This memo covers 6 crystals of space group R3m. For each, Young's modulus, formation energy and elastic constant C13 were calculated with PET-MAD-S 1.6, using UPET.

<table>
<tr><th>crystal</th><th>Young's modulus (GPa)</th><th>formation energy (eV/atom)</th><th>C13 (GPa)</th></tr>
<tr><td>Ga7Sb6As</td><td>77</td><td>−0.2525</td><td>25</td></tr>
<tr><td>Ga4SbAs2P</td><td>98</td><td>−0.3726</td><td>29</td></tr>
<tr><td>Al2GaIn2P5</td><td>99</td><td>−0.5171</td><td>38</td></tr>
<tr><td>B2CS</td><td>380</td><td>−0.1987</td><td>60</td></tr>
<tr><td>Al3GaInN5</td><td>257</td><td>−1.0635</td><td>82</td></tr>
<tr><td>ZrTa4W3C8</td><td>371</td><td>−0.4122</td><td>196</td></tr>
</table>

B2CS has the highest Young's modulus in the table, at 380 GPa. Ga7Sb6As has the lowest, at 77 GPa. Sorting by Young's modulus roughly sorts by elastic constant C13 too. A higher Young's modulus mostly means a higher elastic constant C13. B2CS and Al3GaInN5 go against this. B2CS has the higher Young's modulus (380 GPa against 257 GPa), yet its elastic constant C13 is lower: 60 GPa against 82 GPa.

Caveat: a calculated result does not mean the crystal can be made. Some of these crystals exist only on paper.